# Table: density and mean nearest-neighbour distance of crystals of space group Amm2

The following table covers 14 crystals of space group Amm2. It shows their calculated density and mean nearest-neighbour distance, obtained with r2SCAN in the unnamed plane-wave code. One column needs no calculation at all. The mean atomic mass comes straight from the chemical formula.

```
crystal     mean atomic mass (u)  density (g/cm³)  mean nearest-neighbour distance (Å)
Hf3SnO8                     65.2              9.7                                2.038
MgGeSnO5                    37.0              5.2                                1.931
TiTaSi4                     56.9              6.5                                2.503
HfTiPb2O6                   73.7              9.0                                2.034
ZrTi2NbSi8                  42.0              4.7                                2.515
Cu5RhMo2                    76.6              9.8                                2.546
WMoSi2Ge2                   80.2              9.4                                2.621
AlIn3P2N2                   57.7              5.1                                2.193
Ta5Mo3N8                    81.5             13.0                                2.187
AgGaS2                      60.4              5.1                                2.437
TaNb2N3                     68.1             10.4                                2.220
Ag5PS4Cl2                   64.1              4.9                                2.342
ZrMo3CN3                    54.1              8.4                                2.135
Ti3Nb3Si4                   53.5              5.7                                2.509
```

For the density, the two ends of the range are Ta5Mo3N8 and ZrTi2NbSi8. Ta5Mo3N8 sits at the top with 13.0 g/cm³, and ZrTi2NbSi8 sits at the bottom with 4.7 g/cm³. Compare the columns for mean atomic mass and density. Where the mean atomic mass is higher, the density is mostly higher too. Ag5PS4Cl2 and ZrMo3CN3 go against this tendency. Ag5PS4Cl2 has the higher mean atomic mass of the two (64.1 u and 54.1 u), but its density of 4.9 g/cm³ is lower than that of ZrMo3CN3, which is 8.4 g/cm³. Although Ag5PS4Cl2 has the heavier atoms, it is the less dense crystal. This follows from the volume per atom, which is 21.5 Å³ for Ag5PS4Cl2 but only 10.7 Å³ for ZrMo3CN3. Dividing mass by volume, the extra room gives Ag5PS4Cl2 the lower density. The mean atomic mass alone does not fix the density. WMoSi2Ge2 and Ta5Mo3N8 have a similar mean atomic mass, 80.2 u and 81.5 u, and still a clearly different density, 9.4 g/cm³ and 13.0 g/cm³.